Films that contain tungsten, calculated mean nearest-neighbour distance and surface energy

Calculated values of mean nearest-neighbour distance and surface energy are given below for 11 films that contain tungsten. All calculations used PET-OMat-S and were run in UPET.

| crystal | crystal structure | film | mean nearest-neighbour distance (Å) | surface energy (J/m²) |
|---|---|---|---|---|
| W3Mo2(100) | C2/m | 13.0 Å | 2.65 | 3.40 |
| TaW2Mo(001) | C2/c | 9.0 Å | 2.69 | 2.94 |
| NbW(010) | Cmmm | 18.2 Å | 2.76 | 2.59 |
| Ni2WMo2(100) | C2/m | 4.0 Å | 2.57 | 2.57 |
| WB(110) | I4_1/amd | 6.7 Å | 2.02 | 2.30 |
| WMoC2(10-10) | P-3m1 | 5.1 Å | 2.12 | 2.21 |
| VWSi4(010) | Cmmm | 3.9 Å | 2.51 | 2.18 |
| WSi2(110) | I4/mmm | 13.6 Å | 2.56 | 2.02 |
| WSiGe(010) | Cm | 4.6 Å | 2.54 | 1.65 |
| Ta4WC5(010) | Immm | 4.4 Å | 2.17 | 1.25 |
| VWO4(010) | Cmmm | 10.3 Å | 1.97 | 0.87 |

A larger mean nearest-neighbour distance tends to go with a higher surface energy, although not in every case. Compare WSiGe(010) with WB(110): mean nearest-neighbour distance 2.54 Å against 2.02 Å, surface energy 1.65 J/m² against 2.30 J/m². Here the larger mean nearest-neighbour distance comes with a lower surface energy, contrary to the tendency.